### Results for films that contain sulfur: band gap and ionisation energy

For 7 films that contain sulfur, the band gap and ionisation energy were calculated in SIESTA 5.4.2 with PBEsol+D3, and the table collects the results. Structural relaxation had been done separately, with PBE.

\begin{tabular}{lrrrr}
\hline
crystal & crystal structure & film & band gap (eV) & ionisation energy (eV) \\
\hline
MgZn4SeS4(11-20) & R3m & 7.8 Å & 2.80 & 6.087 \\
MgCd2SeS2(11-20) & P3m1 & 8.4 Å & 2.08 & 6.051 \\
CuBiSCl2(100) & Cmcm & 4.0 Å & 1.61 & 6.166 \\
Cd3Hg2SeS4(11-20) & R3m & 4.2 Å & 1.94 & 5.701 \\
CsGaS2(001) & C2/c & 8.3 Å & 2.72 & 4.973 \\
MgZn3Se2S2(11-20) & P3m1 & 6.0 Å & 2.69 & 5.896 \\
ZnS(10-10) & P6\_3mc & 6.7 Å & 2.40 & 6.072 \\
\hline
\end{tabular}

At the top of the range in band gap stood MgZn4SeS4(11-20) with 2.80 eV, and at the bottom CuBiSCl2(100) with 1.61 eV. The values showed no evident connection between ionisation energy and band gap. Averaged over the 3 crystals that contain zinc, the band gap was 2.63 eV, compared with 2.09 eV for the others. The ionisation energy of MgZn4SeS4(11-20) (6.087 eV) was close to that of MgCd2SeS2(11-20) (6.051 eV), yet their band gap differed clearly, 2.80 eV against 2.08 eV.